**The effective electron mass and minimum direct gap of crystals that contain indium**

The table summarizes LDA results from SIESTA 5.4.2 for the effective electron mass and minimum direct gap of 10 crystals that contain indium. We used crystal structures relaxed earlier with r2SCAN. The mean atomic mass is included for reference. It follows from the formula and is not an outcome of the calculations.

| crystal | structure | mean atomic mass (u) | electron mass (mₑ) | minimum direct gap (eV) |
|---|---|---|---|---|
| GaInH6N2F6 | Cm | 21 | 0.6 | 4.70 |
| InHO2 | Pmn2_1 | 37 | 0.2 | 1.84 |
| Zn4AlInO7 | P6_3/mmc | 40 | 0.2 | 1.44 |
| AlGaIn2O6 | Cm | 42 | 0.2 | 1.88 |
| InAlN2 | Pna2_1 | 42 | 0.2 | 1.75 |
| YSc2InN4 | C2/m | 44 | 0.4 | 1.19 |
| YSc3In4N8 | P3m1 | 50 | 0.2 | 1.13 |
| YIn4N5 | I4/m | 62 | 0.1 | 0.73 |
| Al2In6AsP7 | P3m1 | 65 | 0.1 | 0.90 |
| GaInTeS2 | Imm2 | 75 | 0.2 | 1.70 |

Looking down the table, the crystals with a larger minimum direct gap mostly show a lower mean atomic mass. Still, there are departures from the trend, such as GaInTeS2 and YSc3In4N8. Here GaInTeS2 has the larger minimum direct gap, at 1.70 eV against 1.13 eV, while its mean atomic mass is higher, at 75 u against 50 u. As with any such study, the calculations do not show which of these crystals can be made, and some of them have only ever existed on paper.